Overview of density of states near the Fermi level and mean nearest-neighbour distance in films with (0001) faces

The table below lists the density of states near the Fermi level and mean nearest-neighbour distance of 9 films with (0001) faces, all calculated with WC in SIESTA.

| crystal | crystal structure | film | DOS within 0.2 eV of the Fermi level (states/eV per atom) | mean nearest-neighbour distance (Å) |
|---|---|---|---|---|
| Li3Ag(0001) | P6_3/mmc | 11.6 Å | 0.49 | 2.74 |
| Pb(0001) | hcp | 8.8 Å | 0.93 | 3.50 |
| Ag3Sn(0001) | P6_3/mmc | 9.5 Å | 0.29 | 2.93 |
| La(0001) | – | 9 Å, La at the surface | 1.83 | 3.59 |
| Fe3Ni2(0001) | R-3m | 8.1 Å | 1.27 | 2.32 |
| Mg3Cd(0001) | – | 10 Å, Cd at the surface | 0.49 | 3.10 |
| Ti2O3(0001) | R-3c | 6.9 Å | 1.19 | 1.91 |
| CoNi2(0001) | P-3m1 | 12.0 Å | 1.26 | 2.42 |
| LaY2(0001) | – | 9 Å, Y at the surface | 2.19 | 3.49 |

Across these crystals, the density of states near the Fermi level and the mean nearest-neighbour distance do not appear to be related in any obvious way. In this set, Ti2O3(0001) has the smallest mean nearest-neighbour distance, at 1.91 Å, and La(0001) the largest mean nearest-neighbour distance, at 3.59 Å.